### The density and mean nearest-neighbour distance of crystals that contain magnesium

Here we collect 13 crystals that contain magnesium and list their density and mean nearest-neighbour distance. All values were calculated with SevenNet-0, using SevenNet 0.13.0.

\begin{tabular}{lrrr}
\hline
crystal & structure & density (g/cm³) & mean nearest-neighbour distance (Å) \\
\hline
YMgGa & P-62m & 4.44 & 2.9068 \\
Ba4Mg2P3Cl3 & C2/m & 3.37 & 2.8098 \\
MgCd2Cu3P4 & P-42m & 5.03 & 2.4459 \\
Mg3CdN & Pm-3m & 3.85 & 2.3892 \\
Ba2MgF6 & P-3m1 & 4.42 & 2.3762 \\
MgBe4Cu & F-43m & 3.39 & 2.3047 \\
Mg3CuO4 & P2/m & 4.33 & 2.1058 \\
MgZnCd3O5 & Cm & 5.61 & 2.0670 \\
Li2MgGeO4 & C2/m & 3.97 & 1.9860 \\
MgTa2O6 & P-42\_1m & 7.47 & 1.9387 \\
MgGeO3 & C2/m & 4.26 & 1.8183 \\
MgZnSi4O10 & Amm2 & 3.84 & 1.7466 \\
Na2MgC2O6 & R-3 & 2.64 & 1.5672 \\
\hline
\end{tabular}

For this set of crystals, density and mean nearest-neighbour distance appear to be unrelated. A similar density does not mean a similar mean nearest-neighbour distance. For Mg3CdN the values are 3.85 g/cm³ and 2.3892 Å, for MgZnSi4O10 they are 3.84 g/cm³ and 1.7466 Å. These results do not tell us whether each crystal can be made. Some of them exist only as calculations.